## Elastic constant C12, product of resistivity and mean free path and elastic constant C11 of elemental crystals

Using AM05 in VASP, we calculated the elastic constant C12, product of resistivity and mean free path and elastic constant C11 of 8 elemental crystals, and the results are listed below.

```
crystal,C12 (GPa),resistivity × mean free path (×10⁻¹⁶ Ω m²),C11 (GPa)
Ru (hcp),201.4,4.570,644.74
Rh (fcc),210.7,3.209,480.08
Pt (fcc),256.2,3.427,363.88
Ni (fcc),182.8,3.841,315.25
Pd (fcc),181.2,4.039,244.67
Ti (P6/mmm),84.3,13.677,205.40
Au (fcc),164.6,8.341,191.82
Rb (bcc),2.5,25.834,3.01
```

Crystals with a larger product of resistivity and mean free path tend to have a lower elastic constant C12, though there are exceptions. Exceptions exist. For Ru, the product of resistivity and mean free path is 4.570 ×10⁻¹⁶ Ω m² and the elastic constant C12 201.4 GPa, for Ni they are 3.841 ×10⁻¹⁶ Ω m² and 182.8 GPa, so the product of resistivity and mean free path of Ru is larger while its elastic constant C12 is higher. At the top end of the product of resistivity and mean free path range sits Rb with 25.834 ×10⁻¹⁶ Ω m², and at the bottom end sits Rh with 3.209 ×10⁻¹⁶ Ω m².